**Calculated density and net spin moment per atom for crystals that contain iron**

Below are density and net spin moment per atom of 9 crystals that contain iron. All values were calculated with revPBE using GPAW.

| crystal | structure | density (g/cm³) | net moment per atom (μB) |
|---|---|---|---|
| Rb2KFeF6 | Fm-3m | 3.3 | 0.500 |
| AlFe | CsCl type | 5.6 | 0.365 |
| FeAuSe2 | R3m | 6.8 | 0.984 |
| AlFeCo2 | Heusler | 7.0 | 1.250 |
| AlFe2Mo | Heusler | 7.7 | 0.207 |
| GaFe3 | Cu3Au type | 7.8 | 1.765 |
| FeCo | CsCl type | 8.1 | 2.293 |
| CdFeCo2 | Heusler | 8.8 | 1.386 |
| InFeCo2 | Heusler | 8.8 | 1.307 |

4 entries contain cobalt. Their density averages 8.2 g/cm³, compared with 6.2 g/cm³ for the others. Crystals with a larger net spin moment per atom mostly have a higher density as well. Compare Rb2KFeF6 with AlFe2Mo: net spin moment per atom 0.500 μB and 0.207 μB, density 3.3 g/cm³ and 7.7 g/cm³. Here the larger net spin moment per atom comes with the lower density.